# Crystals of space group P2_1/c: volume per atom and formation energy

Calculation setup: LDA, code SIESTA. The table gives volume per atom and formation energy for 13 crystals of space group P2_1/c. The densities here are from LDA, which usually gives slightly too small volumes and therefore slightly too high densities.

| crystal | volume per atom (Å³) | formation energy (eV/atom) |
|---|---|---|
| CdSb4 | 30.84 | 0.112 |
| CdP4 | 19.74 | -0.060 |
| CuIrAs2I2 | 20.75 | -0.122 |
| CoSb2 | 19.46 | -0.151 |
| PdPtTe4 | 23.84 | -0.246 |
| IrRuSe4 | 17.70 | -0.339 |
| ZnNiS4 | 15.18 | -0.575 |
| MnIrS4 | 13.67 | -0.876 |
| MnRhS4 | 13.66 | -0.928 |
| Sn3O4 | 15.75 | -1.721 |
| ZrS2 | 19.25 | -1.882 |
| TaIrO4 | 9.88 | -2.293 |
| TaMoO4 | 10.25 | -2.632 |

Crystals with a larger volume per atom tend to have a higher formation energy as well, though not without exceptions. ZrS2 and ZnNiS4 do not fit the tendency. The volume per atom of ZrS2 is larger (19.25 Å³ against 15.18 Å³), while its formation energy is lower (-1.882 eV/atom against -0.575 eV/atom). The volume per atom of CoSb2 (19.46 Å³) is close to that of ZrS2 (19.25 Å³). Their formation energy values, -0.151 eV/atom and -1.882 eV/atom, are not.